The table below lists the maximum gap near the Fermi level and maximum atomic spin moment of 6 point defects in crystals that contain arsenic. All values were calculated with HSE03 in VASP 6.6.1. We took the structures as relaxed with PBE and did not relax them again.

```json
[
  {"crystal": "Al3Ga4As7", "crystal structure": "Cm", "defect": "Al-on-As antisite (site 3 of 7), cell of 42 atoms", "max. gap near the Fermi level (eV)": 0.73, "max. spin moment of an atom (μB)": 0.1},
  {"crystal": "Al8AsP7", "crystal structure": "Pmm2", "defect": "P-on-Al antisite (site 1 of 6), cell of 32 atoms", "max. gap near the Fermi level (eV)": 0.90, "max. spin moment of an atom (μB)": 0.0},
  {"crystal": "Ge2AsP", "crystal structure": "–", "defect": "11.1% Si, sheet", "max. gap near the Fermi level (eV)": 0.93, "max. spin moment of an atom (μB)": 0.2},
  {"crystal": "AlInAs2", "crystal structure": "P-4m2", "defect": "As vacancy, cell of 31 atoms", "max. gap near the Fermi level (eV)": 1.17, "max. spin moment of an atom (μB)": 0.0},
  {"crystal": "InAs", "crystal structure": "zinc blende", "defect": "As vacancy, cell of 31 atoms", "max. gap near the Fermi level (eV)": 0.71, "max. spin moment of an atom (μB)": 0.0},
  {"crystal": "In5As3P2", "crystal structure": "R3m", "defect": "As vacancy (site 2 of 3), cell of 29 atoms", "max. gap near the Fermi level (eV)": 0.42, "max. spin moment of an atom (μB)": 0.1}
]
```

The maximum atomic spin moment and the maximum gap near the Fermi level do not appear to be related in any clear way for these crystals. The 3 crystals that contain aluminium have a mean maximum gap near the Fermi level of 0.93 eV, compared with 0.69 eV for the others.